# The elastic constant C44, Fermi velocity, density and volume per atom of crystals that contain tin

The following table contains the elastic constant C44, Fermi velocity, density and volume per atom of 10 crystals that contain tin. These values were obtained by calculation with PBEsol, run in the unnamed code.

| crystal | structure | C44 (GPa) | mean Fermi velocity (×10⁵ m/s) | density (g/cm³) | volume per atom (Å³) |
|---|---|---|---|---|---|
| AuSn3 | Cu3Au type | 16.1 | 9.411 | 9.7 | 23.678 |
| InAgSn | R3m | 0.9 | 10.580 | 8.3 | 22.646 |
| MoSn2 | I4/mmm | 115.7 | 3.186 | 9.7 | 19.106 |
| CuPdSn2 | P-3m1 | 62.8 | 10.109 | 8.9 | 18.990 |
| CuAgSn | half-Heusler | 24.8 | 11.739 | 8.6 | 18.685 |
| ZnNiSn2 | P-3m1 | 47.0 | 8.957 | 8.0 | 18.673 |
| LiAg2Sn | Heusler | 46.9 | 11.963 | 8.1 | 17.574 |
| NiCuSn | I4mm | 49.1 | 7.312 | 9.4 | 14.196 |
| SnN | rock salt | 51.4 | 8.157 | 7.8 | 14.137 |
| MnNi2Sn | Heusler | 92.0 | 4.401 | 9.1 | 13.236 |

Crystals with a higher elastic constant C44 tended to have a lower Fermi velocity. Compared with ZnNiSn2, CuPdSn2 had a higher elastic constant C44, 62.8 GPa against 47.0 GPa, and yet a higher Fermi velocity, 10.109 ×10⁵ m/s against 8.957 ×10⁵ m/s, contrary to the tendency. Averaged over the 3 crystals that contain silver, the elastic constant C44 was 24.2 GPa, and over the remaining ones 62.0 GPa.